**Films with (10-10) faces compared by density of states near the Fermi level, surface energy and work function**

Calculations with PBEsol in GPAW 26.7.0 provided the density of states near the Fermi level, surface energy and work function of 17 films with (10-10) faces, which are summarized in the table below.

| crystal | crystal structure | film | DOS within 0.2 eV of the Fermi level (states/eV per atom) | surface energy (J/m²) | work function (eV) |
|---|---|---|---|---|---|
| NiPdSi(10-10) | P-62m | 10.6 Å | 0.329 | 2.052 | 4.83 |
| MnCrTe2(10-10) | P-3m1 | 10.6 Å | 0.576 | 0.617 | 4.59 |
| Mn3FeTe4(10-10) | P-3m1 | 7.1 Å | 0.830 | 0.666 | 4.53 |
| TaN(10-10) | NiAs type | 12.5 Å | 0.291 | 2.444 | 4.49 |
| Cu3AuSn4(10-10) | P-3m1 | 7.2 Å | 0.525 | 0.915 | 4.29 |
| InBi(10-10) | NiAs type | 14.4 Å | 0.559 | 0.282 | 4.29 |
| NiPd(10-10) | R-3m | 4.6 Å | 1.682 | 2.031 | 5.03 |
| CoNi2Si6(10-10) | P-3m1 | 9.8 Å | 0.325 | 1.810 | 4.86 |
| CoPt(10-10) | R-3m | 3.8 Å | 1.297 | 2.291 | 5.12 |
| Cu(10-10) | hcp | 13.1 Å | 0.356 | 1.713 | 4.77 |
| TiCoSi(10-10) | P-62m | 20.6 Å | 0.843 | 3.102 | 3.98 |
| PdTe(10-10) | NiAs type | 3.6 Å | 0.608 | 0.475 | 4.68 |
| Ta2GaC(10-10) | P6_3/mmc | 13.4 Å | 0.433 | 3.110 | 4.28 |
| NbC(10-10) | NiAs type | 10.7 Å | 0.493 | 2.889 | 3.60 |
| MoN(10-10) | P6_3/mmc | 7.4 Å | 0.606 | 2.372 | 4.81 |
| TiSi(10-10) | NiAs type | 8.9 Å | 0.631 | 1.496 | 4.36 |
| PtBi(10-10) | NiAs type | 15.1 Å | 0.576 | 0.733 | 4.18 |

No clear connection between the work function and the density of states near the Fermi level can be seen in these data.